Maximum shift of a host atom and outward shift of the neighbours of point defects in crystals that contain bismuth

We ran PBEsol calculations in VASP 6.6.1 on 14 point defects in crystals that contain bismuth, and what you see in the table are the resulting maximum shift of a host atom and outward shift of the neighbours.

| crystal | crystal structure | defect | max. shift of a host atom (Å) | mean outward shift of neighbours (Å) |
|---|---|---|---|---|
| ZrWBi2O8 | C2 | W-on-Bi antisite (site 2 of 2), cell of 24 atoms | 0.512 | −0.3 |
| Bi2SO2 | I4/mmm | S-on-Bi antisite, cell of 25 atoms | 0.635 | −0.2 |
| GaInBiAs | R3m | As-on-Bi antisite, cell of 28 atoms | 0.203 | −0.2 |
| Ba2BiSbCl2O4 | Amm2 | Bi-on-Ba antisite (site 2 of 2), cell of 30 atoms | 0.120 | −0.1 |
| Au2Bi | cubic Laves | Au vacancy, cell of 23 atoms | 0.107 | −0.1 |
| CsBi2 | cubic Laves | Cs vacancy, cell of 23 atoms | 0.100 | −0.1 |
| In2BiSb | R3m | Sb-on-Bi antisite, +0.8% biaxial strain in the (0001) plane, cell of 28 atoms | 0.062 | −0.1 |
| Al4Bi2O9 | Pbam | O vacancy (site 3 of 4), cell of 29 atoms | 0.420 | 0.0 |
| BiSb | R3m | Sb-on-Bi antisite, cell of 32 atoms | 0.073 | 0.0 |
| Sr4Au4Bi2AsP | Imm2 | Au vacancy (next to 2 As and 1 P), cell of 23 atoms | 0.149 | 0.0 |
| LiHg2Bi | Heusler | Li-on-Hg antisite, cell of 32 atoms | 0.193 | 0.1 |
| K2AgBiSb2 | P-4m2 | Ag vacancy, cell of 23 atoms | 0.159 | 0.2 |
| InBiBr6 | – | Bi-on-In antisite, sheet, cell of 32 atoms | 0.188 | 0.2 |
| BiVO4 | I4_1/a | Bi vacancy, cell of 23 atoms | 0.544 | 0.2 |

Among these crystals, the S-on-Bi antisite in Bi2SO2 has the largest maximum shift of a host atom, 0.635 Å, while the Sb-on-Bi antisite in In2BiSb has the smallest, 0.062 Å. Maximum shift of a host atom and outward shift of the neighbours don't seem to be connected in any clear way for these crystals.